Band gap, mean nearest-neighbour distance and density for crystals that contain bismuth: calculated values

Here we have 7 crystals that contain bismuth. Their band gap, mean nearest-neighbour distance and density were computed with PBE+D3(BJ), using Quantum ESPRESSO 7.5.

```
crystal,band gap (eV),mean nearest-neighbour distance (Å),density (g/cm³)
Bi2S2ICl (Pmn2_1),1.72,2.775,6.479
AlInBi2 (P-4m2),0.00,2.801,6.638
BiBr3 (P-3),2.78,2.881,4.948
Bi3Sb3Te6Se2S (Cm),0.15,2.992,7.128
BiSb5Te6 (P3m1),0.00,3.031,6.983
Bi2TeI (R-3m),0.00,3.105,7.676
PbBi6Te10 (R-3m),0.30,3.113,7.983
```

On the whole, the density follows the mean nearest-neighbour distance: a crystal with a larger mean nearest-neighbour distance usually has a higher density. Look at BiBr3 and Bi2S2ICl to see that the rule is not strict: BiBr3 has a larger mean nearest-neighbour distance (2.881 Å against 2.775 Å), but a lower density (4.948 g/cm³ against 6.479 g/cm³). Looking at the mean nearest-neighbour distance, PbBi6Te10 sits at the top with 3.113 Å, while Bi2S2ICl is at the bottom with 2.775 Å.